Computed mean nearest-neighbour distance, density of states near the Fermi level and net spin moment per atom for crystals that contain ruthenium

The following table holds mean nearest-neighbour distance, density of states near the Fermi level and net spin moment per atom of 6 crystals that contain ruthenium, as computed with PBE in VASP 6.6.1.

```
crystal    structure  mean nearest-neighbour distance (Å)  DOS within 0.2 eV of the Fermi level (states/eV per atom)  net moment per atom (μB)
Sr2RuSnO6       I4/m                                2.132                                                      0.422                      0.20
MnAlRu6       P4/mmm                                2.647                                                      1.180                      0.09
GaRu3       P6_3/mmc                                2.671                                                      1.368                      0.19
CrRuN2          P3m1                                1.897                                                      0.442                      0.54
KLaRu2Se6     P4/mmm                                2.653                                                      0.998                      0.20
CoIrRu          Imm2                                2.606                                                      1.146                      0.27
```

For the net spin moment per atom, CrRuN2 leads the table with 0.54 μB, and MnAlRu6 comes last with 0.09 μB. The net spin moment per atom and the mean nearest-neighbour distance tend to move in opposite directions: a larger net spin moment per atom usually comes with a smaller mean nearest-neighbour distance. GaRu3 and MnAlRu6 do not fit the tendency. With the larger net spin moment per atom (0.19 μB against 0.09 μB), GaRu3 still has the larger mean nearest-neighbour distance (2.671 Å against 2.647 Å).